# Computed substitution energy, distance to the site's neighbours and change in volume per atom for point defects in crystals that contain carbon

Here are 10 point defects in crystals that contain carbon. We calculated their substitution energy, distance to the site's neighbours and change in volume per atom with SevenNet-l3i5, using SevenNet.

```json
[
  {"crystal": "Si4SnC5", "crystal structure": "P3m1", "defect": "Ge-doped, cell of 40 atoms", "substitution energy (eV)": -1.70, "mean distance to neighbours (Å)": 1.959, "change in volume (%)": -1.744},
  {"crystal": "Ta3CN2", "crystal structure": "Cm", "defect": "O-doped, cell of 36 atoms", "substitution energy (eV)": -1.01, "mean distance to neighbours (Å)": 2.288, "change in volume (%)": -0.229},
  {"crystal": "Si3Ge2C", "crystal structure": "I-4m2", "defect": "B-doped, cell of 30 atoms", "substitution energy (eV)": -0.89, "mean distance to neighbours (Å)": 2.091, "change in volume (%)": 0.500},
  {"crystal": "MoC", "crystal structure": "P6_3/mmc", "defect": "Ti-doped, cell of 32 atoms", "substitution energy (eV)": -0.57, "mean distance to neighbours (Å)": 2.201, "change in volume (%)": -0.274},
  {"crystal": "Zr3HfCN3", "crystal structure": "R3m", "defect": "Sc-doped, cell of 32 atoms", "substitution energy (eV)": -0.13, "mean distance to neighbours (Å)": 2.340, "change in volume (%)": -0.185},
  {"crystal": "SiGe3C", "crystal structure": "R3m", "defect": "Al-doped, cell of 40 atoms", "substitution energy (eV)": -0.12, "mean distance to neighbours (Å)": 2.453, "change in volume (%)": 0.038},
  {"crystal": "SiC", "crystal structure": "P6_3mc", "defect": "P-doped, cell of 48 atoms", "substitution energy (eV)": 1.37, "mean distance to neighbours (Å)": 2.176, "change in volume (%)": 2.449},
  {"crystal": "ZrTiSeC", "crystal structure": "R3m", "defect": "Te-doped, cell of 28 atoms", "substitution energy (eV)": 1.56, "mean distance to neighbours (Å)": 2.831, "change in volume (%)": 1.963},
  {"crystal": "LiC6", "crystal structure": "P6/mmm", "defect": "Cu-doped, −3% biaxial strain in the (0001) plane, cell of 42 atoms", "substitution energy (eV)": 1.90, "mean distance to neighbours (Å)": 2.604, "change in volume (%)": 16.766},
  {"crystal": "Y2CO", "crystal structure": "R-3m", "defect": "N-doped, cell of 28 atoms", "substitution energy (eV)": 3.27, "mean distance to neighbours (Å)": 2.491, "change in volume (%)": -0.203}
]
```

Now compare the distance to the site's neighbours with the substitution energy. A larger distance to the site's neighbours mostly comes with a higher substitution energy. Here's an exception. The distance to the site's neighbours of O-doped Ta3CN2, 2.288 Å, is larger than the 2.176 Å of P-doped SiC. Even so, the substitution energy of O-doped Ta3CN2 is lower: -1.01 eV, where P-doped SiC has 1.37 eV. Now group them. Crystals that contain silicon: 4 of them, mean distance to the site's neighbours 2.170 Å. All the others: mean distance to the site's neighbours 2.459 Å. For the distance to the site's neighbours, the two ends are Te-doped ZrTiSeC at 2.831 Å and Ge-doped Si4SnC5 at 1.959 Å.

The defects are neutral. Their energies are for atoms exchanged with the pure elements.